Worked example: lattice parameter a and elastic constant C44 for crystals of space group P-43m

This exercise uses calculated data for 10 crystals of space group P-43m. The table gives lattice parameter a and elastic constant C44, obtained with WC in SIESTA.

```
crystal,a (Å),C44 (GPa)
Si3As4,5.334,53.0
Ga4As3P,5.651,55.6
ZnCd3S4,5.728,29.4
Ga4Sb3P,5.988,41.4
ZnCd3Se4,5.995,25.1
Si3Bi4,6.014,21.0
Zn3PbTe4,6.353,0.6
ZnCd3Te4,6.409,17.9
Hg3PbTe4,6.642,8.9
Cd3PbTe4,6.657,1.9
```

- The elastic constant C44 and the lattice parameter a are roughly opposed here. A higher elastic constant C44 generally comes with a smaller lattice parameter a.
- An example against the trend is Hg3PbTe4 compared with Zn3PbTe4. With 8.9 GPa against 0.6 GPa, Hg3PbTe4 has the higher elastic constant C44. Its lattice parameter a, however, is larger: 6.642 Å against 6.353 Å.
- Some crystals here contain lead, namely 3 of them. Their elastic constant C44 averages 3.8 GPa. The rest average 34.8 GPa.
- The elastic constant C44 ranges from 0.6 GPa for Zn3PbTe4 to 55.6 GPa for Ga4As3P. So Ga4As3P has the highest value, and Zn3PbTe4 has the lowest.